Calculated surface energy, mean nearest-neighbour distance and work function for films that contain platinum

For 10 films that contain platinum I calculated the surface energy, mean nearest-neighbour distance and work function with PBEsol in the unnamed plane-wave code. The results are in the table that follows.

```
crystal             crystal structure    film  surface energy (J/m²)  mean nearest-neighbour distance (Å)  work function (eV)
Mg2PtSn(0001)                P6_3/mmc  16.9 Å                   0.98                                 2.71                 2.7
CaGaPt(010)                      Pnma   4.4 Å                   1.00                                 2.57                 2.8
Ba2SrPt3Sb3(10-10)                R32   4.5 Å                   0.63                                 2.76                 3.2
LaPt2Si2(110)                  P4/nmm   4.3 Å                   1.47                                 2.51                 4.0
Cs2Pt3Se2S2(110)                 Fmm2   8.4 Å                   0.84                                 2.59                 4.2
Pt2SiGe(010)                   Pmc2_1  18.0 Å                   1.93                                 2.42                 4.7
Ni6Pt(11-20)                     R-3m   5.1 Å                   2.48                                 2.38                 4.8
Al5Ni2PtRu2(110)               P4/mmm   8.5 Å                   1.91                                 2.48                 4.8
Zn2NiPt(110)                     Pmmm  10.7 Å                   1.62                                 2.51                 5.0
NiPtSi(100)                     I-4m2   3.9 Å                   1.82                                 2.35                 5.2
```

I find the largest work function for NiPtSi(100), 5.2 eV, and the smallest work function for Mg2PtSn(0001), 2.7 eV. Sorting the table by mean nearest-neighbour distance puts most crystals in roughly the reverse order by work function, so a larger mean nearest-neighbour distance usually means a smaller work function.

Not every crystal fits. Compared with Pt2SiGe(010), Zn2NiPt(110) has a larger mean nearest-neighbour distance (2.51 Å versus 2.42 Å) but a larger work function (5.0 eV versus 4.7 eV). Mean work function: 5.0 eV for the 4 crystals that contain nickel, 3.6 eV for the others.